## Band gap and effective electron mass of crystals that contain scandium

Table 1 gives calculated values of band gap and effective electron mass for 10 crystals that contain scandium. The calculations used PBE and were run in FLEUR. Before these calculations, all structures had been relaxed with PBEsol.

```
crystal,band gap (eV),electron mass (mₑ)
Rb2KScF6 (Fm-3m),6.662,0.53
Sc2TaNbO8 (P2),3.745,2.00
LaYSc2O6 (I-42m),3.324,1.02
La2ScAlO6 (Fm-3m),3.263,0.63
ScInO3 (R3c),2.924,0.40
ScAlB2N4 (P3m1),1.971,1.16
YScGaN3 (P3m1),0.802,0.36
YSc2Al2N5 (Immm),0.547,0.33
Mg2Sc2GaInC4 (I-42m),0.433,0.24
Sc5GaN6 (C2/m),0.309,0.27
```

Crystals with a larger effective electron mass tend to have a larger band gap. A counterexample is found in ScAlB2N4 and Rb2KScF6. With 1.16 mₑ against 0.53 mₑ, ScAlB2N4 has the larger effective electron mass. With 1.971 eV against 6.662 eV, its band gap is still smaller than that of Rb2KScF6. The effective electron mass ranges from 0.24 mₑ for Mg2Sc2GaInC4 to 2.00 mₑ for Sc2TaNbO8.